Minimum direct gap, ionisation energy and electron affinity computed for films that contain gallium

This file covers 6 films that contain gallium. Their minimum direct gap, ionisation energy and electron affinity are results of calculations with PBEsol+D3(BJ) in VASP 6.6.1, not measured values. The geometries used here were obtained from an earlier relaxation with r2SCAN.

```
crystal,crystal structure,film,minimum direct gap (eV),ionisation energy (eV),electron affinity (eV)
GaCuTe2(110),I-42d,8.5 Å,1.06,4.8,3.87
Ga2InSbAs2(100),Imm2,8.4 Å,0.95,4.7,3.87
AlGa4As5(010),Cm,8.1 Å,1.24,5.1,4.07
AlGa2Sb2As(100),Imm2,4.3 Å,0.81,4.9,4.11
Al2GaAs3(11-20),P3m1,8.0 Å,1.40,5.3,4.19
Al4GaAs5(010),Cm,8.0 Å,1.42,5.3,4.22
```

The electron affinity and the ionisation energy broadly increase together: where the electron affinity is larger, the ionisation energy is usually higher. One case that departs from this is AlGa2Sb2As(100), whose electron affinity of 4.11 eV exceeds the 4.07 eV of AlGa4As5(010), while its ionisation energy of 4.9 eV is lower than the 5.1 eV of AlGa4As5(010).